Table of band gap and surface energy for films that contain oxygen

Here is what I got for 10 films that contain oxygen. The table lists their band gap and surface energy, all calculated with PBEsol+D3(BJ) in SIESTA 5.4.2.

\begin{tabular}{lrrrr}
\hline
crystal & crystal structure & film & band gap (eV) & surface energy (J/m²) \\
\hline
LaOF(0001) & R-3m & 13.4 Å & 4.09 & 1.31 \\
MgO(110) & rock salt & 6.0 Å & 1.95 & 2.99 \\
MgZnO2(11-20) & P3m1 & 8.2 Å & 2.24 & 1.77 \\
In2O3(0001) & R-3c & 7.2 Å & 1.73 & 1.51 \\
SbO2(110) & C2/c & 7.9 Å & 0.00 & 1.55 \\
LuOF(0001) & R-3m & 6.2 Å & 4.67 & 1.55 \\
KClO3(010) & P2\_1/m & 11.2 Å & 4.63 & 0.41 \\
ZnO(10-10) & wurtzite & 5.6 Å & 1.55 & 1.50 \\
Si3GeO8(100) & Cmmm & 9.1 Å & 2.74 & 2.05 \\
Mg4ZnO5(001) & Immm & 22.1 Å & 1.90 & 3.06 \\
\hline
\end{tabular}

Of all the entries, Mg4ZnO5(001) comes out with the highest surface energy (3.06 J/m²), while the lowest surface energy belongs to KClO3(010) (0.41 J/m²). The band gap tells you little about the surface energy in this table. I don't see a consistent pattern. LuOF(0001) and KClO3(010) are a good example that a similar band gap doesn't mean a similar surface energy. The band gap values are 4.67 eV and 4.63 eV, the surface energy values 1.55 J/m² and 0.41 J/m².